# Calculated defect formation energy and outward shift of the neighbours of oxygen vacancies in crystals that contain oxygen

This table covers 9 oxygen vacancies in crystals that contain oxygen. The defect formation energy and outward shift of the neighbours shown for each were calculated with MACE-MPA-0, with MACE 0.3.16 as the code.

```json
[
  {"crystal": "NbAlO4", "crystal structure": "Pbcn", "defect": "O vacancy (next to 1 Al and 2 Nb), cell of 47 atoms", "defect formation energy (eV)": 3.237, "mean outward shift of neighbours (Å)": 0.293},
  {"crystal": "ScNbO4", "crystal structure": "Pmc2_1", "defect": "O vacancy (site 2 of 4), cell of 23 atoms", "defect formation energy (eV)": 4.474, "mean outward shift of neighbours (Å)": 0.357},
  {"crystal": "Ir3RuO8", "crystal structure": "Immm", "defect": "O vacancy (site 1 of 3), cell of 23 atoms", "defect formation energy (eV)": 3.774, "mean outward shift of neighbours (Å)": -0.101},
  {"crystal": "Ba2Hg3Pd7O14", "crystal structure": "C2/m", "defect": "O vacancy (site 5 of 5), cell of 25 atoms", "defect formation energy (eV)": 1.811, "mean outward shift of neighbours (Å)": -0.252},
  {"crystal": "NaCuO", "crystal structure": "I4/mmm", "defect": "O vacancy, cell of 35 atoms", "defect formation energy (eV)": 4.558, "mean outward shift of neighbours (Å)": -0.087},
  {"crystal": "AlGaIn2O6", "crystal structure": "P-6m2", "defect": "O vacancy (next to 3 Al), cell of 29 atoms", "defect formation energy (eV)": 6.143, "mean outward shift of neighbours (Å)": 0.220},
  {"crystal": "LaYAl2O6", "crystal structure": "Imm2", "defect": "O vacancy (site 2 of 3), cell of 59 atoms", "defect formation energy (eV)": 5.698, "mean outward shift of neighbours (Å)": 0.184},
  {"crystal": "Na2SiO3", "crystal structure": "Cmc2_1", "defect": "O vacancy (4-fold site), cell of 35 atoms", "defect formation energy (eV)": 6.319, "mean outward shift of neighbours (Å)": -0.262},
  {"crystal": "ZnAl4CdO8", "crystal structure": "Cm", "defect": "O vacancy (site 8 of 8), cell of 27 atoms", "defect formation energy (eV)": 3.030, "mean outward shift of neighbours (Å)": -0.103}
]
```

The largest outward shift of the neighbours in the table belongs to the O vacancy in ScNbO4 (0.357 Å), and the smallest to the O vacancy in Na2SiO3 (−0.262 Å). For this set of crystals, knowing the defect formation energy tells us little about the outward shift of the neighbours. The O vacancy in ScNbO4 and the O vacancy in NaCuO have nearly the same defect formation energy (4.474 eV and 4.558 eV), but clearly different outward shifts of the neighbours: 0.357 Å for the O vacancy in ScNbO4 and −0.087 Å for the O vacancy in NaCuO. For the defects, we take the neutral charge state and measure energies against the pure elements as the source and sink of atoms.